This table lists the minimum optical phonon frequency and volume per atom of 15 crystals that contain carbon, calculated with PBEsol in Quantum ESPRESSO 7.5.

```
crystal      structure  min. optical phonon at Γ (cm⁻¹)  volume per atom (Å³)
Ti2NbCN2          I4mm                           187.37                  9.93
Zr3HfCN3         Pm-3m                           168.94                 11.91
LiAlC     half-Heusler                           537.13                  9.74
SiGe3C4          P-43m                           209.74                 11.47
Sr2SiCN4          C2/m                           104.41                 17.58
B2SeC            I-42d                           239.60                  9.71
Sb4C3             R-3m                          −340.51                 18.33
WMoSiC            P3m1                           169.70                 12.33
Nb2CN            P-3m1                           171.69                 10.67
ZrNbCN            P3m1                           191.65                 11.39
NbGaC2          P6_3mc                            82.14                 13.11
Si3GeC4           P3m1                           146.20                 10.71
HfSnC2           P-4m2                           118.97                 15.91
K2CaC2O6          R-3m                            63.55                 13.56
Zr2CN           P4/mmm                           215.54                 12.25
```

LiAlC shows the highest minimum optical phonon frequency in the set, 537.13 cm⁻¹, while Sb4C3 shows the lowest, −340.51 cm⁻¹. A higher minimum optical phonon frequency goes, for most of the crystals, with a smaller volume per atom. One case that departs from this is Zr2CN, whose minimum optical phonon frequency of 215.54 cm⁻¹ exceeds the 171.69 cm⁻¹ of Nb2CN, while its volume per atom of 12.25 Å³ is larger than the 10.67 Å³ of Nb2CN. The table reports imaginary phonon frequencies as negative values. A structure with one or more of these is not stable in the form listed. Not every crystal listed here has necessarily been made, and calculations of this kind cannot establish whether it can be. Some are known only on paper.